Computed Debye temperature and volume per atom for crystals that contain arsenic

The table below lists the Debye temperature and volume per atom of 10 crystals that contain arsenic, as calculated with PBE+D3 in SIESTA 5.4.2. The mean atomic mass did not come from the calculations. It was obtained directly from the formula of each crystal.

| crystal | elastic Debye temperature (K) | volume per atom (Å³) | mean atomic mass (u) |
|---|---|---|---|
| Ga4AsP3 (P-43m) | 402.2 | 21.50 | 55.8 |
| Al3As2P (Imm2) | 426.7 | 22.46 | 43.6 |
| Ga4As3P (P-43m) | 353.2 | 22.88 | 66.8 |
| ZnGeAs2 (I-42d) | 315.6 | 23.10 | 72.0 |
| AlAs (zinc blende) | 385.1 | 23.49 | 51.0 |
| GaAs (zinc blende) | 334.3 | 23.82 | 72.3 |
| Ga3SbAs2 (I-4m2) | 294.1 | 25.64 | 80.1 |
| AlInAs2 (P-4m2) | 295.0 | 26.18 | 72.9 |
| InAs (zinc blende) | 231.6 | 29.44 | 94.9 |
| K4ZnAsP (R3m) | 189.0 | 35.07 | 46.8 |

Crystals with a larger volume per atom tended to have a lower Debye temperature. This tendency did not hold for Al3As2P and Ga4AsP3. Although Al3As2P had the larger volume per atom (22.46 Å³ against 21.50 Å³), its Debye temperature of 426.7 K was higher than the 402.2 K of Ga4AsP3. The series AlAs 385.1 K, GaAs 334.3 K, InAs 231.6 K differed only in one element, taken from successive rows of the same group, and showed a drop in Debye temperature at each step. Of the crystals in the table, Al3As2P had the highest Debye temperature, at 426.7 K, and K4ZnAsP the lowest, at 189.0 K.